Take 15 crystals of three elements. Their mean nearest-neighbour distance and density were worked out with r2SCAN in VASP 6.6.1, and that is what the table shows. The mean atomic mass is just the formula worked out, not something the calculations produce.

\begin{tabular}{lrrrr}
\hline
crystal & structure & mean nearest-neighbour distance (Å) & mean atomic mass (u) & density (g/cm³) \\
\hline
In2AuSb & F-43m & 3.166 & 137.1 & 9.3 \\
Ba3AgN & P6\_3/mmc & 2.913 & 106.8 & 5.1 \\
AgInTe2 & P-4m2 & 2.794 & 119.5 & 5.8 \\
W2GeSn3 & Cm & 2.787 & 132.7 & 11.9 \\
In5Sb3P2 & Imm2 & 2.649 & 100.1 & 5.3 \\
MgNi2Sb & Heusler & 2.646 & 65.9 & 7.7 \\
CsAsCl4 & Cmmm & 2.634 & 58.3 & 2.8 \\
TiVRu2 & Heusler & 2.623 & 75.2 & 9.0 \\
CaHF & P4\_222 & 2.353 & 20.0 & 2.5 \\
ZrNb2N3 & P-62m & 2.231 & 53.2 & 7.8 \\
Au4BrN & I-4m2 & 2.222 & 147.0 & 12.8 \\
TaVS5 & P2\_1/m & 2.187 & 56.0 & 3.4 \\
TaIrO4 & Pmmm & 2.001 & 72.9 & 10.6 \\
FePO4 & Cmcm & 1.596 & 25.1 & 3.9 \\
SrCO3 & R-3c & 1.538 & 29.5 & 3.4 \\
\hline
\end{tabular}

- The density and the mean atomic mass go the same way on the whole, in that the higher the one, the higher the other, as a rule rather than without fail.
- An exception is ZrNb2N3: its density is higher than that of Ba3AgN (7.8 g/cm³ against 5.1 g/cm³), yet its mean atomic mass is lower (53.2 u against 106.8 u).
- The volume per atom explains it: 34.6 Å³ for Ba3AgN against 11.3 Å³ for ZrNb2N3. That outweighs the heavier atoms of Ba3AgN, so Ba3AgN ends up less dense.
- Of all the crystals here, the density is highest for Au4BrN (12.8 g/cm³) and lowest for CaHF (2.5 g/cm³).